# Table of minimum direct gap and effective hole mass for crystals that contain oxygen

The minimum direct gap and effective hole mass of 11 crystals that contain oxygen follow. They were calculated with SIESTA, using PBE. The atomic positions and cells were relaxed with LDA before this step. Unlike the other columns, the mean atomic mass follows from the formula.

```json
[
  {"crystal": "HfSiGePbO8 (P-1)", "mean atomic mass (u)": 51, "minimum direct gap (eV)": 1.3, "hole mass (mₑ)": 1.707},
  {"crystal": "MgZnO2 (P3m1)", "mean atomic mass (u)": 30, "minimum direct gap (eV)": 1.8, "hole mass (mₑ)": 1.049},
  {"crystal": "Ta2O5 (Pmm2)", "mean atomic mass (u)": 63, "minimum direct gap (eV)": 2.6, "hole mass (mₑ)": 1.852},
  {"crystal": "ZrTi2GeO8 (Cm)", "mean atomic mass (u)": 32, "minimum direct gap (eV)": 2.7, "hole mass (mₑ)": 2.378},
  {"crystal": "LaNbSiGeO8 (I-4m2)", "mean atomic mass (u)": 38, "minimum direct gap (eV)": 2.7, "hole mass (mₑ)": 1.198},
  {"crystal": "WAs2O7 (P2_1/c)", "mean atomic mass (u)": 45, "minimum direct gap (eV)": 2.8, "hole mass (mₑ)": 2.046},
  {"crystal": "YNbSiGeO8 (I-4m2)", "mean atomic mass (u)": 34, "minimum direct gap (eV)": 3.2, "hole mass (mₑ)": 2.721},
  {"crystal": "Ca3W2O9 (R-3c)", "mean atomic mass (u)": 45, "minimum direct gap (eV)": 3.3, "hole mass (mₑ)": 4.481},
  {"crystal": "NaLaZr2O6 (Cm)", "mean atomic mass (u)": 44, "minimum direct gap (eV)": 3.6, "hole mass (mₑ)": 1.429},
  {"crystal": "LuYTa2O8 (P2)", "mean atomic mass (u)": 63, "minimum direct gap (eV)": 4.4, "hole mass (mₑ)": 1.808},
  {"crystal": "ScAlO3 (R3c)", "mean atomic mass (u)": 24, "minimum direct gap (eV)": 4.9, "hole mass (mₑ)": 1.108}
]
```

The minimum direct gap does not predict the mean atomic mass here. No clear tendency is visible. A calculated result says nothing about synthesis. Some of these crystals are known only on paper.